### Crystals that contain gold, density and mean nearest-neighbour distance

The table lists the density and mean nearest-neighbour distance of 7 crystals that contain gold, calculated with AM05 in Quantum ESPRESSO. Unlike the other columns, the mean atomic mass is fixed by the chemical formula.

```json
[
  {"crystal": "Ag3Au (Cu3Au type)", "density (g/cm³)": 13.0, "mean nearest-neighbour distance (Å)": 2.87, "mean atomic mass (u)": 130},
  {"crystal": "Au2SnBi (P-6m2)", "density (g/cm³)": 12.5, "mean nearest-neighbour distance (Å)": 2.83, "mean atomic mass (u)": 180},
  {"crystal": "Au2PdSn (P-6m2)", "density (g/cm³)": 12.7, "mean nearest-neighbour distance (Å)": 2.72, "mean atomic mass (u)": 155},
  {"crystal": "LiAu (CsCl type)", "density (g/cm³)": 11.8, "mean nearest-neighbour distance (Å)": 2.65, "mean atomic mass (u)": 102},
  {"crystal": "InAuO (P4/mmm)", "density (g/cm³)": 10.5, "mean nearest-neighbour distance (Å)": 2.30, "mean atomic mass (u)": 109},
  {"crystal": "Au6AsPS6 (R3)", "density (g/cm³)": 8.3, "mean nearest-neighbour distance (Å)": 2.27, "mean atomic mass (u)": 106},
  {"crystal": "Au3PS3 (R3c)", "density (g/cm³)": 8.1, "mean nearest-neighbour distance (Å)": 2.23, "mean atomic mass (u)": 103}
]
```

A higher density generally goes with a larger mean nearest-neighbour distance. Au2PdSn and Au2SnBi run against this tendency. Au2PdSn has the higher density, 12.7 g/cm³ against 12.5 g/cm³, but its mean nearest-neighbour distance, 2.72 Å, is smaller than the 2.83 Å of Au2SnBi.